Crystals of space group R3c, calculated mean nearest-neighbour distance and lattice parameter c

We calculated mean nearest-neighbour distance and lattice parameter c for 6 crystals of space group R3c with PW91. GPAW was used for all runs. The results are listed below.

```
crystal  mean nearest-neighbour distance (Å)    c (Å)
ScAlO3                                  1.93  13.3464
ScInO3                                  2.09  14.5785
GaInO3                                  2.02  14.0211
AlInO3                                  1.95  13.5212
LiNbO3                                  1.92  13.9797
LiTaO3                                  1.96  13.9071
```

Of all crystals listed, ScInO3 has the largest mean nearest-neighbour distance (2.09 Å) and LiNbO3 the smallest (1.92 Å). In most cases, the crystal with the larger lattice parameter c also has the larger mean nearest-neighbour distance. LiNbO3 and AlInO3 go against this tendency. LiNbO3 has the larger lattice parameter c of the two (13.9797 Å against 13.5212 Å). Yet its mean nearest-neighbour distance is smaller: 1.92 Å against 1.95 Å.